Calculated mean nearest-neighbour distance, minimum optical phonon frequency and density for crystals that contain nitrogen

The table lists mean nearest-neighbour distance, minimum optical phonon frequency and density for 11 crystals that contain nitrogen. All values were calculated with PET-OMAD-S in UPET 0.3.1.

\begin{tabular}{lrrrr}
\hline
crystal & structure & mean nearest-neighbour distance (Å) & min. optical phonon at Γ (cm⁻¹) & density (g/cm³) \\
\hline
Al3B3PN5 & Amm2 & 1.6204 & -290 & 2.8 \\
Al2InAs2N & I-4m2 & 2.2552 & 57 & 4.8 \\
Y2AlGaN4 & P2/m & 2.2045 & 69 & 6.0 \\
YScGa2N4 & Cm & 2.1033 & -194 & 6.0 \\
GaSb3N4 & P-43m & 2.0958 & -280 & 6.2 \\
Ti8Mo4CN3 & P-3m1 & 2.2600 & -67 & 6.6 \\
Hf3Si2GeN8 & Pm & 1.8511 & -70 & 6.9 \\
Nb5V2C3N4 & Imm2 & 2.1220 & -168 & 7.6 \\
Zr3Hf3SiN7 & I4mm & 2.1404 & -371 & 9.9 \\
Ta2Nb2VN5 & P-6m2 & 2.1764 & 82 & 10.8 \\
W3Mo5N8 & Cm & 2.1561 & -68 & 12.0 \\
\hline
\end{tabular}

Ta2Nb2VN5 has the highest minimum optical phonon frequency in the table: 82 cm⁻¹. Zr3Hf3SiN7 has the lowest: -371 cm⁻¹. The mean nearest-neighbour distance and the minimum optical phonon frequency tend to rise together. Crystals with a larger mean nearest-neighbour distance mostly have a higher minimum optical phonon frequency. Compare Zr3Hf3SiN7 with Hf3Si2GeN8. The mean nearest-neighbour distance of Zr3Hf3SiN7 is larger, at 2.1404 Å against 1.8511 Å. The minimum optical phonon frequency of Zr3Hf3SiN7 is lower, at -371 cm⁻¹ against -70 cm⁻¹. This breaks the trend. Nb5V2C3N4 and Zr3Hf3SiN7 match closely in mean nearest-neighbour distance (2.1220 Å, 2.1404 Å). They part clearly in minimum optical phonon frequency (-168 cm⁻¹, -371 cm⁻¹).

The table lists imaginary frequencies as negative values. Any imaginary frequency means this form of the structure is not stable.